**Point defects in crystals that contain antimony: change in volume per atom, distance to the site's neighbours and substitution energy**

The table below lists the change in volume per atom, distance to the site's neighbours and substitution energy of 13 point defects in crystals that contain antimony, calculated with PBEsol in VASP.

```
crystal	crystal structure	defect	change in volume (%)	mean distance to neighbours (Å)	substitution energy (eV)
AlInSbN	R3m	Se-doped, cell of 28 atoms	-0.871	2.57	-1.58
GaBSb2	R3m	Si-doped, cell of 28 atoms	-2.982	2.22	-0.13
CaZn2Sb2	P-3m1	Te-doped, cell of 30 atoms	0.513	2.83	-0.13
InSb	zinc blende	Mg-doped, cell of 32 atoms	-0.788	2.79	0.00
MnNiSb	half-Heusler	Pd-doped, cell of 24 atoms	2.032	2.61	0.01
CdSnSb2	I-42d	Al-doped, +0.75% biaxial strain in the (001) plane, cell of 32 atoms	0.011	2.72	0.06
Al3InSb3As	R3m	Cd-doped, cell of 32 atoms	-0.664	2.73	0.31
GaInSb2	R3m	Zn-doped, cell of 28 atoms	-1.166	2.64	0.33
LiLaSb2	P4/nmm	Y-doped, cell of 32 atoms	-1.048	3.37	0.40
Al2SbAs	R3m	Ge-doped, cell of 28 atoms	-1.810	2.44	0.63
TiSb2	I4/mcm	Cd-doped, cell of 24 atoms	-0.001	2.97	1.20
LiSb	P4/mmm	Ga-doped, cell of 32 atoms	1.045	3.13	1.39
K3SbTe4	I-43m	As-doped, cell of 32 atoms	-1.352	2.56	1.63
```

Among these crystals, the substitution energy is highest for As-doped K3SbTe4 (1.63 eV) and lowest for Se-doped AlInSbN (-1.58 eV). No clear connection between the substitution energy and the distance to the site's neighbours can be discerned in these data.